## Chlorine-doped crystals: density of states near the Fermi level and substitution energy

What follows is a table of density of states near the Fermi level and substitution energy for 14 chlorine-doped crystals, computed with PBE in VASP 6.6.1.

| crystal | crystal structure | defect | DOS within 0.4 eV of the Fermi level (states/eV per atom) | substitution energy (eV) |
|---|---|---|---|---|
| ZrTe | NiAs type | Cl-doped, cell of 36 atoms | 0.49 | 0.69 |
| ZrMoN2 | P-6m2 | Cl-doped, cell of 36 atoms | 0.48 | 3.37 |
| Hf2W2C3 | R-3m | Cl-doped, cell of 28 atoms | 0.48 | 3.29 |
| InTe | rock salt | Cl-doped, cell of 32 atoms | 0.47 | -0.59 |
| Zr4HfN5 | I4/m | Cl-doped, cell of 40 atoms | 0.35 | 4.28 |
| TaWMoN3 | P3m1 | Cl-doped, cell of 24 atoms | 0.35 | 3.78 |
| Ti3NbC4 | R-3m | Cl-doped, cell of 32 atoms | 0.31 | 0.90 |
| AgSnSe2 | R-3m | Cl-doped, cell of 28 atoms | 0.29 | -0.49 |
| WB2 | P6_3/mmc | Cl-doped, cell of 48 atoms | 0.29 | 8.69 |
| In2PTe | R-3m | Cl-doped, cell of 28 atoms | 0.28 | -1.18 |
| Nb2WCN2 | P3m1 | Cl-doped, cell of 24 atoms | 0.23 | 4.13 |
| HfC | rock salt | Cl-doped, cell of 32 atoms | 0.20 | 0.79 |
| SrCa2Cu3O6 | Cmmm | Cl-doped, cell of 24 atoms | 0.17 | 1.71 |
| ZrHfAl4C5 | R3m | Cl-doped, cell of 33 atoms | 0.11 | -0.46 |

Cl-doped WB2 has the highest substitution energy here (8.69 eV), and Cl-doped In2PTe the lowest (-1.18 eV). Comparing substitution energy with density of states near the Fermi level across the table, I don't see a clear pattern. Averaged over the 4 crystals that contain tungsten, the substitution energy is 4.97 eV, compared with 0.90 eV for the rest. All defects here are neutral, with energies given for atoms exchanged with the pure elements.